## Calculated density of states near the Fermi level and substitution energy for point defects in crystals that contain titanium

Calculations with PBE+D3(BJ), run in VASP, gave the density of states near the Fermi level and substitution energy of 17 point defects in crystals that contain titanium, which are listed in the table.

```
crystal,crystal structure,defect,DOS within 0.4 eV of the Fermi level (states/eV per atom),substitution energy (eV)
TiSnTe4,P3m1,"In-doped, cell of 24 atoms",0.59,-0.07
TiSnSe4,P-3m1,"Br-doped, cell of 24 atoms",0.31,-0.63
TiPdMoS6,Cm,"Se-doped, cell of 45 atoms",0.25,0.29
TiPtSe4,P-3m1,"Sc-doped, cell of 24 atoms",0.23,-1.06
HfTiSe3S,P3m1,"As-doped, cell of 24 atoms",0.24,1.60
TiMoTe2S2,P-6m2,"Sb-doped, cell of 24 atoms",0.61,0.88
HfTiSe2S2,Pm,"Bi-doped, cell of 24 atoms",0.41,2.07
TiMoSe2S2,P-6m2,"N-doped, cell of 24 atoms",0.25,1.43
ZrTiSe4,P2/m,"La-doped, +2.4% biaxial strain in the (100) plane, cell of 24 atoms",0.23,0.22
TiSnTe2S2,P3m1,"P-doped, cell of 24 atoms",0.46,1.03
TiMoSe4,P-6m2,"As-doped, cell of 24 atoms",0.45,1.39
TiS2,CdI2 type,"Sb-doped, +1.5% biaxial strain in the (0001) plane, cell of 27 atoms",0.38,1.95
Ti2Se3S,P3m1,"I-doped, cell of 24 atoms",0.34,0.06
TiMoSe3S,P3m1,"Sb-doped, cell of 24 atoms",0.34,1.44
Ti4Se7S,Pm,"As-doped, cell of 48 atoms",0.42,1.20
TiSnS4,P2/m,"Ga-doped, cell of 24 atoms",0.24,0.25
Ti3Te4Se2,P3m1,"S-doped, cell of 36 atoms",0.47,-0.43
```

Among the crystals in the table, 4 contain tellurium. Their mean density of states near the Fermi level came to 0.53 states/eV per atom, while the remaining crystals averaged 0.31 states/eV per atom. No clear connection between the density of states near the Fermi level and the substitution energy was found in this set.

We considered neutral defects only, and their energies assumed that atoms were exchanged with the pure elements.